### Crystals of space group Pm-3m: lattice parameter a, maximum atomic spin moment and formation energy

I used VASP with PBE+U to calculate the lattice parameter a, maximum atomic spin moment and formation energy of 8 crystals of space group Pm-3m, and the table lists the results. The mean atomic mass is fixed by the formula of each crystal and is therefore not a calculated result.

| crystal | a (Å) | mean atomic mass (u) | max. spin moment of an atom (μB) | formation energy (eV/atom) |
|---|---|---|---|---|
| Ba8EuB6N12 | 7.999 | 54.95 | 6.71 | −1.22 |
| GdPtSn3 | 7.108 | 141.69 | 6.96 | −0.38 |
| EuZnGa3 | 6.767 | 85.30 | 6.71 | −0.29 |
| EuGa3Os | 6.567 | 110.27 | 6.66 | −0.25 |
| EuGa3Ni | 6.516 | 83.96 | 6.69 | −0.36 |
| GdGa3Ru | 6.475 | 93.50 | 6.92 | −0.54 |
| GdAl3Ru | 6.472 | 67.85 | 6.93 | −0.55 |
| GdRuSi3 | 6.282 | 68.52 | 6.89 | −0.48 |

The lattice parameter a is largest for Ba8EuB6N12 and smallest for GdRuSi3, with values of 7.999 Å and 6.282 Å. Sorting the crystals by mean atomic mass does not bring their lattice parameters a into any recognizable pattern. The 3 crystals that contain ruthenium have a mean lattice parameter a of 6.410 Å, and the others one of 6.991 Å.